Calculated values of maximum atomic spin moment, gap between filled and empty levels, distance to the site's neighbours and change in volume per atom across point defects in crystals that contain oxygen

The data set covers 9 point defects in crystals that contain oxygen. For each of them the maximum atomic spin moment, gap between filled and empty levels, distance to the site's neighbours and change in volume per atom were calculated in the unnamed plane-wave code with rVV10, and the results are listed in the table.

```
crystal  crystal structure                      defect  max. spin moment of an atom (μB)  gap between filled and empty levels (eV)  mean distance to neighbours (Å)  change in volume (%)
Bi2S2O              P4/nmm                        5% P                              0.46                                       0.2                           2.6015                 0.340
HgO                   Pnma  Au-doped, cell of 32 atoms                              0.32                                       0.1                           2.0714                -1.189
SrBi2O4               C2/m   P-doped, cell of 28 atoms                              0.51                                       0.4                           2.5572                 9.229
WMo3O12                 Pm                     8.33% N                              0.55                                       0.0                           1.8454                 0.813
CuSiO3                Pmma  Bi-doped, cell of 30 atoms                              0.63                                       0.0                           2.1553                 4.040
MoO3                  Pnma                      25% Li                              0.77                                       0.7                           2.0053                 1.900
SnPb3O4               I4mm  Cu-doped, cell of 32 atoms                              0.54                                       0.7                           1.9728                -0.837
PbO                   Pbcm  Ag-doped, cell of 32 atoms                              0.28                                       0.2                           2.2630                -0.934
CrO3                  Ama2                     4.17% N                              0.42                                       1.0                           1.6271                -0.553
```

A larger maximum atomic spin moment mostly goes together with a larger change in volume per atom in this set, with some exceptions. An example that runs the other way is WMo3O12 with 8.33% N, whose maximum atomic spin moment of 0.55 μB is larger than the 0.51 μB of P-doped SrBi2O4, while its change in volume per atom, 0.813 %, is smaller than the 9.229 % found for P-doped SrBi2O4.